**Calculated values of basal-plane lattice thermal conductivity at 300 K, mean nearest-neighbour distance and minimum optical phonon frequency for crystals that contain mercury**

Here I collect 6 crystals that contain mercury and give their basal-plane lattice thermal conductivity at 300 K, mean nearest-neighbour distance and minimum optical phonon frequency, each calculated with PBEsol using the unnamed code.

| crystal | basal-plane lattice thermal conductivity at 300 K (W/(m K)) | mean nearest-neighbour distance (Å) | min. optical phonon at Γ (cm⁻¹) |
|---|---|---|---|
| Cu2HgGeTe4 (I-42m) | 3.5 | 2.5867 | 36 |
| HgZnTe2 (P3m1) | 2.3 | 2.6830 | 26 |
| Zn2CdHgTe4 (R3m) | 2.3 | 2.6900 | 21 |
| GaCuHg2S4 (I-4) | 1.8 | 2.3401 | 37 |
| AlAgHg2Te4 (I-42m) | 1.4 | 2.6960 | 25 |
| MgHgSe2 (I-42d) | 1.1 | 2.5911 | 28 |

I find the largest mean nearest-neighbour distance for AlAgHg2Te4, 2.6960 Å, and the smallest for GaCuHg2S4, 2.3401 Å. A higher minimum optical phonon frequency usually goes with a smaller mean nearest-neighbour distance here. Compare AlAgHg2Te4 with Zn2CdHgTe4. Although AlAgHg2Te4 has the higher minimum optical phonon frequency, 25 cm⁻¹ against 21 cm⁻¹, its mean nearest-neighbour distance of 2.6960 Å is larger than that of Zn2CdHgTe4, 2.6900 Å.